**Computed values of formation energies, crystals that contain palladium**

Listed below are the formation energies of 14 crystals that contain palladium, as calculated with PBEsol in CP2K. The mean atomic mass in the table is not a calculated result. It follows directly from the formula.

| crystal | structure | formation energy (eV/atom) | mean atomic mass (u) |
|---|---|---|---|
| La2Ti3PdO10 | I-4m2 | -2.89 | 43.0 |
| PdSi | P2_13 | -0.47 | 67.3 |
| PdSeS | P2_1/c | -0.27 | 72.5 |
| PdSeS | P2_12_12_1 | -0.29 | 72.5 |
| NiPdGe2 | P2_1/m | -0.38 | 77.6 |
| GaPd | P2_13 | -0.68 | 88.1 |
| PdSnTe2S2 | P2/m | -0.24 | 90.7 |
| GaPd2 | Pnma | -0.63 | 94.2 |
| Pd5Pt3Si4 | P3m1 | -0.62 | 102.5 |
| Ag2PdSn | Pmn2_1 | -0.12 | 110.2 |
| PdPt7Se8 | Pm | -0.19 | 131.5 |
| Ag2Au3Pd4Sn3 | P-3m1 | -0.18 | 132.4 |
| Au3Pd3Sn2 | P-6m2 | -0.22 | 143.4 |
| AgAu4PdSn2 | R3m | -0.06 | 154.9 |

On the whole, a higher formation energy tends to come with a higher mean atomic mass. An exception: PdSeS (P2_1/c) has a formation energy of -0.27 eV/atom and GaPd2 one of -0.63 eV/atom, so the formation energy of PdSeS (P2_1/c) is higher. Even so, the mean atomic mass of PdSeS (P2_1/c) (72.5 u) is lower than that of GaPd2 (94.2 u). Of all crystals here, La2Ti3PdO10 comes out with the lowest formation energy, -2.89 eV/atom. At the other end is AgAu4PdSn2, with -0.06 eV/atom.

Whether all of these crystals can be made is not something these calculations answer. A few of them are known only on paper.